Calculations with PET-OMat-S in UPET provided the volume per atom and density of the 8 crystals of space group P4/mmm that contain platinum in the table.

```
crystal    volume per atom (Å³)  density (g/cm³)
Pt6GeSn                  16.159           17.493
TiPt                     15.891           12.693
LiCdPt6                  15.534           17.235
PdPt3                    15.510           18.513
Fe2NiPt                  12.608           12.034
Fe5Co3Pt2                12.484           11.255
FeNi2Pt                  12.407           12.324
Fe9Ni2Pt                 12.074            9.341
```

In general, the density is higher where the volume per atom is larger. Although the volume per atom of TiPt (15.891 Å³) is larger than that of PdPt3 (15.510 Å³), the density of TiPt (12.693 g/cm³) is lower than that of PdPt3 (18.513 g/cm³). The relation used is density = 1.6605 × (mean atomic mass in u) / (volume per atom in Å³), with the density in g/cm³. Among the listed crystals, the volume per atom is largest for Pt6GeSn (16.159 Å³) and smallest for Fe9Ni2Pt (12.074 Å³). For the 4 crystals that contain iron, the mean volume per atom is 12.393 Å³. For the remaining crystals it is 15.774 Å³.